The table lists the minimum direct gaps of 6 crystals that contain tin, calculated with r2SCAN in VASP 6.6.1. The crystal structures had been relaxed beforehand with PBEsol. The mean atomic mass is fixed by the formula and does not depend on the calculations.

```
crystal	minimum direct gap (eV)	mean atomic mass (u)
Sc2SnO5 (Cmcm)	4.299	36
Si4Sn (C2)	1.305	46
BaSrTiSnO6 (I-4)	3.530	49
SrCdSn2O6 (R3)	2.422	53
Sn3N4 (P6_3)	0.556	59
ZnSnP2 (I-42d)	1.299	62
```

The largest minimum direct gap belongs to Sc2SnO5 and the smallest minimum direct gap to Sn3N4. Where the minimum direct gap is larger, the mean atomic mass is mostly lower.

BaSrTiSnO6 and Si4Sn run against this: BaSrTiSnO6 has the larger minimum direct gap (3.530 eV against 1.305 eV), yet its mean atomic mass is higher, 49 u against 46 u. Crystals that contain oxygen (3 in the table) average 3.417 eV in minimum direct gap, and the rest 1.053 eV. With minimum direct gap values of 1.305 eV and 1.299 eV, Si4Sn and ZnSnP2 are nearly matched, while their mean atomic mass values of 46 u and 62 u are not.